Let us work through a set of 8 crystals that contain oxygen. Their minimum direct gaps were calculated with VASP at the evGW@r2SCAN level and are listed below. A relaxation with r2SCAN provided the crystal structures for these calculations. Note the difference in kind here: the mean atomic mass comes from the formula alone, not from the calculations.

```
crystal            minimum direct gap (eV)  mean atomic mass (u)
Ba2TiSnO6 (P4mm)                       5.7                    54
LaNbO4 (I4_1/a)                        7.0                    49
Ba2TaAlO6 (Fm-3m)                      6.1                    58
MgZnO2 (R3m)                           4.4                    30
WSnO5 (C2)                             4.9                    55
Ca3V2O8 (C2/m)                         7.2                    27
K2TaNbO6 (R3m)                         4.1                    45
Ba2ZrTiO6 (P4mm)                       5.0                    51
```

Of all the crystals listed, Ca3V2O8 has the largest minimum direct gap, 7.2 eV, while K2TaNbO6 has the smallest, 4.1 eV. In this set of crystals, knowing the mean atomic mass tells us little about the minimum direct gap.